### Crystals of space group P3m1: maximum zone-centre phonon frequency without LO shift, minimum optical phonon frequency and mean nearest-neighbour distance

We ran PET-MAD-S 1.6+D3(BJ) calculations in UPET 0.3.1 on 9 crystals of space group P3m1, and what you see in the table are the resulting maximum zone-centre phonon frequency without LO shift, minimum optical phonon frequency and mean nearest-neighbour distance. Keep in mind that the mean atomic mass comes from the formula, not from the calculations.

```
crystal     max. phonon at Γ, no LO shift (cm⁻¹)  min. optical phonon at Γ (cm⁻¹)  mean nearest-neighbour distance (Å)  mean atomic mass (u)
HgCdTe2                                    146.8                             24.2                                 2.82                 142.1
CdPbSe2                                    176.5                            -27.4                                 2.72                 119.4
CuBiSbCl                                   198.6                             41.9                                 2.55                 107.4
HfPbN2                                     720.8                             58.6                                 2.11                 103.4
AlIn2As3                                   364.9                             41.4                                 2.53                  80.2
W2Mo2Se3S5                                 429.9                             15.2                                 2.44                  79.7
CuAgBrCl                                   247.7                             15.6                                 2.40                  71.7
GaInS2                                     331.3                             22.9                                 2.43                  62.2
Mg3CdSeS3                                  400.8                             42.2                                 2.46                  45.1
```

The mean nearest-neighbour distance spans from 2.11 Å for HfPbN2 up to 2.82 Å for HgCdTe2. Now compare maximum zone-centre phonon frequency without LO shift with mean nearest-neighbour distance: crystals with a higher maximum zone-centre phonon frequency without LO shift mostly have a smaller mean nearest-neighbour distance. If you compare Mg3CdSeS3 with CuAgBrCl, it goes against the trend. Mg3CdSeS3 has the higher maximum zone-centre phonon frequency without LO shift (400.8 cm⁻¹ against 247.7 cm⁻¹), and still its mean nearest-neighbour distance (2.46 Å) is larger than that of CuAgBrCl (2.40 Å). In this table, a negative frequency stands for an imaginary one. An imaginary frequency tells us the structure is not stable in this form.